Table of basal-plane Drude plasma energy, product of resistivity and mean free path, transverse speed of sound and bulk modulus for crystals that contain silicon

Calculated values of basal-plane Drude plasma energy, product of resistivity and mean free path, transverse speed of sound and bulk modulus for 8 crystals that contain silicon follow. All runs used PBEsol in VASP 6.6.1.

| crystal | structure | basal-plane Drude plasma energy (eV) | resistivity × mean free path (×10⁻¹⁶ Ω m²) | transverse speed of sound (km/s) | bulk modulus (GPa) |
|---|---|---|---|---|---|
| NiRuSi2 | P4/mmm | 5.626 | 12.83 | 3.251 | 239 |
| Ru3Si2 | P-3m1 | 6.633 | 6.06 | 2.856 | 236 |
| Pt2Si | I4/mmm | 6.029 | 10.93 | 2.131 | 231 |
| NbSi2 | I4/mmm | 5.631 | 12.87 | 4.929 | 182 |
| TiNiSi4 | P4/mmm | 3.965 | 15.63 | 4.842 | 149 |
| LaIrSi3 | I4mm | 4.000 | 18.94 | 3.033 | 134 |
| CaIrSi3 | I4mm | 4.183 | 15.55 | 2.755 | 120 |
| Si3Sn | P-4m2 | 9.218 | 7.33 | 3.581 | 76 |

There is no evident relation between product of resistivity and mean free path and transverse speed of sound in these data.